### Density of states near the Fermi level, density, mean nearest-neighbour distance and Fermi velocity of elemental crystals

The table below covers 7 elemental crystals and gives the density of states near the Fermi level, density, mean nearest-neighbour distance and Fermi velocity of each. PBEsol+D3(BJ) calculations in GPAW 26.7.0 supply every value.

| crystal | DOS within 0.2 eV of the Fermi level (states/eV per atom) | density (g/cm³) | mean nearest-neighbour distance (Å) | mean Fermi velocity (×10⁵ m/s) |
|---|---|---|---|---|
| Bi (Pm-3m) | 0.5 | 10.8 | 3.176 | 17.8 |
| Mg (fcc) | 0.4 | 1.9 | 3.119 | 11.4 |
| Mg (bcc) | 0.4 | 1.9 | 3.019 | 10.9 |
| Au (fcc) | 0.3 | 19.6 | 2.870 | 13.5 |
| Al (fcc) | 0.4 | 2.9 | 2.806 | 14.8 |
| Al (P6_3/mmc) | 0.4 | 2.9 | 2.794 | 12.8 |
| Zn (hcp) | 0.2 | 8.2 | 2.604 | 14.3 |

A higher density generally goes with a higher Fermi velocity in this table. Au breaks the pattern relative to Al (fcc). Its density is higher (19.6 g/cm³ against 2.9 g/cm³), while its Fermi velocity is lower (13.5 ×10⁵ m/s against 14.8 ×10⁵ m/s).